Here are the calculated maximum shift of a host atom and defect formation energy for 15 zinc vacancies, obtained with PBE in VASP.

```
crystal,crystal structure,defect,max. shift of a host atom (Å),defect formation energy (eV)
MgZn2O3,Cmc2_1,"Zn vacancy (site 1 of 2), cell of 23 atoms",0.221,5.6
MgZn4O5,R3m,"Zn vacancy (site 4 of 4), cell of 29 atoms",0.271,5.4
MgZn5O6,P3m1,"Zn vacancy (site 3 of 5), cell of 35 atoms",0.355,5.4
MgZn4CdO6,P3m1,"Zn vacancy (site 2 of 4), cell of 35 atoms",0.397,5.2
CdZnS2,P3m1,"Zn vacancy, cell of 35 atoms",0.221,4.0
ZnHg2S3,P3m1,"Zn vacancy, cell of 23 atoms",0.160,3.3
Zn3Se2S,P6_3mc,"Zn vacancy (next to 4 Se), cell of 35 atoms",0.153,3.2
ZnSiH6,Imma,"Zn vacancy, cell of 31 atoms",0.355,2.7
ZnTe,wurtzite,"Zn vacancy, +1% biaxial strain in the (0001) plane, cell of 35 atoms",0.177,2.3
Zn2CdTe3,P3m1,"Zn vacancy (site 2 of 2), cell of 23 atoms",0.322,2.2
ZnNi,P4/mmm,"Zn vacancy, +3% biaxial strain in the (001) plane, cell of 31 atoms",0.039,1.9
ZnSe,I-4m2,"Zn vacancy, −1% biaxial strain in the (001) plane, cell of 31 atoms",0.128,1.8
Ta4Zn5,I4/mmm,"Zn vacancy (14-fold site), cell of 26 atoms",0.181,1.8
MnZn3,P4/mmm,"Zn vacancy (site 2 of 2), cell of 31 atoms",0.102,1.0
Zn11Cd,Pmm2,"Zn vacancy (site 4 of 7), cell of 23 atoms",0.106,0.2
```

The maximum shift of a host atom ranges from 0.039 Å for the Zn vacancy in ZnNi to 0.397 Å for the Zn vacancy in MgZn4CdO6. On the whole, the maximum shift of a host atom is larger where the defect formation energy is higher. Not every pair follows the tendency. The Zn vacancy in MgZn2O3 has a higher defect formation energy than the Zn vacancy in ZnSiH6 (5.6 eV against 2.7 eV), yet its maximum shift of a host atom of 0.221 Å is smaller than the 0.355 Å of the Zn vacancy in ZnSiH6. The mean maximum shift of a host atom is 0.311 Å for the 4 crystals that contain oxygen and 0.177 Å for the remainder.

Each defect is neutral, and its energy is taken relative to the pure elements with which atoms are exchanged.